Single layers: mean nearest-neighbour distance and effective electron mass

We ran PBE calculations in GPAW 26.7.0 on 8 single layers, and what you see in the table are the resulting mean nearest-neighbour distance and effective electron mass.

| crystal | mean nearest-neighbour distance (Å) | electron mass (mₑ) |
|---|---|---|
| AlPN2 | 1.7241 | 0.30 |
| GaCuBr4 | 2.5822 | 1.11 |
| ZnCdP2S6 | 2.1744 | 0.26 |
| BiSb3Se6 | 2.8157 | 0.12 |
| PbSe | 2.8195 | 0.13 |
| BiSb3Te6 | 3.0375 | 0.10 |
| PbO | 2.3439 | 0.45 |
| BiSb3S6 | 2.5749 | 0.21 |

Among these crystals, GaCuBr4 has the largest effective electron mass, 1.11 mₑ, while BiSb3Te6 has the smallest, 0.10 mₑ. If you sort by mean nearest-neighbour distance, the effective electron mass mostly goes down, so a larger mean nearest-neighbour distance tends to come with a smaller effective electron mass. Not every crystal fits, though. GaCuBr4 has a mean nearest-neighbour distance of 2.5822 Å against 2.1744 Å for ZnCdP2S6, but its effective electron mass, at 1.11 mₑ, is larger than the 0.26 mₑ of ZnCdP2S6. Take the 3 crystals that contain antimony. Their mean effective electron mass is 0.14 mₑ. For the remaining crystals it's 0.45 mₑ.